Using VASP 6.6.1 with PBE, we computed the elastic constant C44, volume per atom, elastic constant C12 and shear modulus for a set of 6 crystals of two elements, listed in the table that follows. With PBE, volumes are usually a bit larger than measured, so the densities here are likely a bit low.

```
crystal     structure  C44 (GPa)  volume per atom (Å³)  C12 (GPa)  shear modulus (GPa)
Li2Te    antifluorite       21.0                23.042       15.8                18.64
TaAl             R-3m       30.5                17.350      132.9                38.59
EuS         rock salt       28.9                24.887       10.9                39.79
Cu3Au      Cu3Au type       65.1                13.517      122.3                45.68
SiGe           P6_3mc       44.4                21.929       39.3                54.50
NbC       zinc blende       74.4                14.145      166.4                68.20
```

Crystals with a larger volume per atom mostly have a lower elastic constant C12, though the trend is not strict. An exception to this trend shows up with TaAl and Cu3Au. Although TaAl has the larger volume per atom of the two (17.350 Å³ against 13.517 Å³), its elastic constant C12 is higher, at 132.9 GPa against 122.3 GPa.